### A table of degree of spin polarisation near the Fermi level, net spin moment per atom and density of states near the Fermi level for crystals of three elements

Calculations with PBEsol in Quantum ESPRESSO supply the degree of spin polarisation near the Fermi level, net spin moment per atom and density of states near the Fermi level of 13 crystals of three elements, which the following table sets side by side. The structures come from an earlier relaxation with PBE. We take the mean atomic mass straight from each formula rather than from the calculations.

| crystal | structure | mean atomic mass (u) | degree of spin polarisation (%) | net moment per atom (μB) | DOS within 0.2 eV of the Fermi level (states/eV per atom) |
|---|---|---|---|---|---|
| Al2CoNi | P4/mmm | 43 | 13.72 | 0.116 | 0.538 |
| HfVC | P3m1 | 80 | 6.65 | 0.134 | 1.081 |
| CaRuO3 | I4/mcm | 38 | 28.73 | 0.332 | 0.619 |
| VMnP | P4/nmm | 46 | 27.35 | 0.340 | 0.792 |
| Mn3GeC | Pm-3m | 50 | 37.08 | 0.595 | 0.685 |
| MnMoN | I-4m2 | 55 | 28.90 | 0.682 | 0.587 |
| Co2NiAg | Pmm2 | 71 | 71.65 | 1.050 | 1.202 |
| Co3Ni3Ru2 | P4mm | 69 | 13.25 | 1.085 | 1.437 |
| MnBC | P-6m2 | 26 | 41.43 | 1.179 | 0.309 |
| FeCo2Ni | P4/mmm | 58 | 66.21 | 1.646 | 0.923 |
| FeCo2Ni | Cmmm | 58 | 67.60 | 1.654 | 0.919 |
| Fe2PdPt | P4/mmm | 103 | 50.68 | 1.668 | 0.669 |
| MnFe2Co | C2/m | 56 | 41.09 | 2.083 | 1.054 |

The density of states near the Fermi level ranges from 0.309 states/eV per atom for MnBC up to 1.437 states/eV per atom for Co3Ni3Ru2. Where the mean atomic mass is higher, the density of states near the Fermi level tends to be higher too. With a mean atomic mass of 103 u, Fe2PdPt outranks MnFe2Co at 56 u. Its density of states near the Fermi level, however, comes out lower: 0.669 states/eV per atom for Fe2PdPt against 1.054 states/eV per atom for MnFe2Co. The 6 crystals that contain cobalt have a mean density of states near the Fermi level of 1.012 states/eV per atom, while the others average 0.677 states/eV per atom.